**Crystals that contain magnesium: Young's modulus and density of states near the Fermi level**

For 11 crystals that contain magnesium, the Young's modulus and density of states near the Fermi level below were calculated with LDA using VASP.

| crystal | structure | Young's modulus (GPa) | DOS within 0.2 eV of the Fermi level (states/eV per atom) |
|---|---|---|---|
| Li3Mg | Fm-3m | 19 | 0.53 |
| Na2MgZn | P6_3/mmc | 20 | 0.49 |
| MgNiSb | half-Heusler | 134 | 0.45 |
| MgAg2 | Immm | 76 | 0.29 |
| Li2MgTl | Heusler | 55 | 0.30 |
| MgB2 | P6/mmm | 309 | 0.23 |
| Na2MgHg | P6_3/mmc | 20 | 0.48 |
| Mg2CdCu | Heusler | 68 | 0.28 |
| MgTl | CsCl type | 17 | 0.36 |
| MgTiB4 | P6/mmm | 387 | 0.14 |
| MgPtSb | half-Heusler | 104 | 0.40 |

Of these crystals, MgTiB4 has the highest Young's modulus, at 387 GPa, and MgTl the lowest Young's modulus, at 17 GPa. The Young's modulus mostly falls as the density of states near the Fermi level rises, being lower in crystals whose density of states near the Fermi level is higher. The tendency fails for MgNiSb compared with Li2MgTl: density of states near the Fermi level 0.45 states/eV per atom against 0.30 states/eV per atom, yet Young's modulus 134 GPa against 55 GPa, so its Young's modulus is higher despite its higher density of states near the Fermi level. Likewise, the density of states near the Fermi level of Na2MgZn is higher than that of MgTl (0.49 states/eV per atom against 0.36 states/eV per atom), while its Young's modulus is higher (20 GPa against 17 GPa).